### Computed minimum direct gaps of crystals of three elements

The values of minimum direct gaps shown here for 7 crystals of three elements come from PBEsol calculations carried out in CP2K 2026.2. For the structures, we used geometries relaxed with r2SCAN. Unlike the other columns, the mean atomic mass comes straight from the formula rather than from the calculations.

```
crystal  structure  mean atomic mass (u)  minimum direct gap (eV)
HfTi3O8       R-3m                  37.5                    1.571
K3BrO        Pm-3m                  42.6                    0.827
TiWO5       Pmn2_1                  44.5                    1.768
Sr6ZrO8      Fm-3m                  49.7                    3.734
Hf3TiO8      P-4m2                  59.3                    2.329
SrHfO3      P4/mbm                  62.8                    3.934
ZrHf3S8       P2/m                  73.6                    0.455
```

Across these crystals, the minimum direct gap and the mean atomic mass do not appear to be related in any obvious way. In this set, ZrHf3S8 has the smallest minimum direct gap, at 0.455 eV, and SrHfO3 the largest minimum direct gap, at 3.934 eV.